## Table of volume per atom and density of states near the Fermi level for crystals that contain titanium

The volume per atom and density of states near the Fermi level below were calculated for 16 crystals that contain titanium with PBEsol, using GPAW 26.7.0.

```
crystal        structure  volume per atom (Å³)  DOS within 0.2 eV of the Fermi level (states/eV per atom)
Ti2CrN3             Immm                 9.040                                                       0.37
Ti2W3N5            P-6m2                 9.820                                                       0.31
TiMoC2            P4/mmm                 9.964                                                       0.40
HfTi2N3           I4/mmm                10.185                                                       0.36
ZrHf2TiN4          I-4m2                11.081                                                       0.35
TiVNiGe           Pmn2_1                13.399                                                       1.05
HfTiV2Si4           Pmmm                14.156                                                       0.59
HfTi2Ni2Si3           Pm                14.214                                                       1.01
TiNi2Sb         P6_3/mmc                14.267                                                       0.73
TiV2         cubic Laves                14.503                                                       2.65
TiVAl2            P4/mmm                14.856                                                       0.78
Ti2AlCu           P2_1/m                14.920                                                       0.74
Ti2AgPt           P4/mmm                15.649                                                       1.23
Ti2TaAl3            Pmmm                15.987                                                       0.65
TiAl2Ag             P3m1                16.223                                                       0.91
ZrTi2             I4/mmm                18.422                                                       1.62
```

Of all entries, ZrTi2 has the largest volume per atom (18.422 Å³) and Ti2CrN3 the smallest volume per atom (9.040 Å³). On the whole, the density of states near the Fermi level is higher where the volume per atom is larger. Ti2TaAl3 and TiVNiGe are an exception. With 15.987 Å³ against 13.399 Å³, Ti2TaAl3 has the larger volume per atom, yet its density of states near the Fermi level of 0.65 states/eV per atom is lower than the 1.05 states/eV per atom of TiVNiGe. The volume per atom of TiNi2Sb and of TiV2 is almost equal, 14.267 Å³ and 14.503 Å³, yet the density of states near the Fermi level differs clearly, 0.73 states/eV per atom against 2.65 states/eV per atom.

These calculations say nothing about whether each crystal can be made, and some of them have only been proposed on paper.